Computed ionisation energy, electron affinity and band gap of films with (001) faces

Here are the calculated ionisation energy, electron affinity and band gap for 10 films with (001) faces, obtained with SCAN in VASP. The crystal structures had been relaxed with PBEsol before these calculations.

\begin{tabular}{lrrrrr}
\hline
crystal & crystal structure & film & ionisation energy (eV) & electron affinity (eV) & band gap (eV) \\
\hline
KI(001) & rock salt & 7.0 Å & 6.0 & 1.3 & 4.8 \\
NaCl(001) & rock salt & 11.2 Å & 7.1 & 1.2 & 5.9 \\
SnO2(001) & – & 8 Å, O at the surface & 7.6 & 6.5 & 1.1 \\
TiO2(001) & Pnma & 4.5 Å & 6.7 & 4.2 & 2.5 \\
ZrO2(001) & I4\_1/amd & 13.3 Å & 6.2 & 2.5 & 3.6 \\
NaF(001) & rock salt & 11.6 Å & 7.2 & 0.7 & 6.6 \\
KF(001) & rock salt & 21.2 Å & 6.4 & 0.3 & 6.1 \\
Zn2Te3O8(001) & C2/c & 5.8 Å & 6.1 & 2.4 & 3.7 \\
PbTe(001) & rock salt & 19.3 Å & 4.7 & 3.6 & 1.1 \\
Sc3Al2N5(001) & Immm & 15.2 Å & 3.2 & 2.2 & 1.0 \\
\hline
\end{tabular}

The band gap is largest for NaF(001) (6.6 eV) and smallest for Sc3Al2N5(001) (1.0 eV). The electron affinity and the band gap mostly run opposite: where the electron affinity is larger, the band gap tends to be smaller. TiO2(001) and Sc3Al2N5(001) go against this. The electron affinity of TiO2(001) is larger (4.2 eV against 2.2 eV), but its band gap is larger (2.5 eV against 1.0 eV).